### Change in volume per atom and distance to the site's neighbours of point defects in crystals that contain silicon

In the table that follows, each of 12 point defects in crystals that contain silicon is listed with its change in volume per atom and distance to the site's neighbours, as calculated in VASP with r2SCAN.

```
crystal     crystal structure                      defect  change in volume (%)  mean distance to neighbours (Å)
Si7SnC8                    Pm                     6.25% N                  -0.6                           1.9205
HfTi2Si3C6               P31m                     5.56% B                   0.8                           2.0731
Mg4SiSnO8               F-43m                     6.25% P                   6.0                           2.1096
SiGe3O8                  P2/m                     12.5% F                   8.2                           2.2039
SiGe5Sn2                 P3m1   B-doped, cell of 32 atoms                  -2.7                           2.2659
NbMoSiC                  P3m1                       25% B                   1.1                           2.2710
Be2SiGeAs4                I-4   S-doped, cell of 32 atoms                  -0.4                           2.3129
SiGe                      R3m                     4.76% P                  -0.7                           2.3607
Si4Ge5Sn3                P3m1                    11.1% Al                  -1.5                           2.4497
LaRu3Si2               P6/mmm                      25% Ga                   0.6                           2.5033
Si3Ge2Sn                 P3m1  Mg-doped, cell of 24 atoms                  -0.7                           2.5750
Pt3IrSi4                   Pm                      25% Ga                   1.7                           2.6241
```

Of all the crystals in the table, SiGe3O8 with 12.5% F has the largest change in volume per atom, 8.2 %, and B-doped SiGe5Sn2 the smallest, -2.7 %. In this set of crystals, knowing the distance to the site's neighbours tells us little about the change in volume per atom.